Using LAMMPS 22 Jul 2025 at the EAM level, the elastic constant C13, elastic constant C12 and elastic constant C11 were computed for 6 crystals of space group P4/mmm that contain platinum, and the table below reports them.

```
crystal     C13 (GPa)  C12 (GPa)  C11 (GPa)
Co2NiPt        178.57        176        235
Ni9PdPt2       171.03        172        249
Fe4Ni2PdPt     140.55        144        175
Fe6CoPt5       186.24        176        256
FePd6Pt        177.15        178        251
Fe9Pd2Pt       136.67        131        172
```

The two properties tend to move together: where the elastic constant C11 is higher, the elastic constant C12 is usually higher too. The tendency does not hold for Ni9PdPt2 and Co2NiPt. Here the crystal with the higher elastic constant C11 is Ni9PdPt2 (249 GPa against 235 GPa), but the elastic constant C12 of Ni9PdPt2 (172 GPa) is lower than that of Co2NiPt (176 GPa).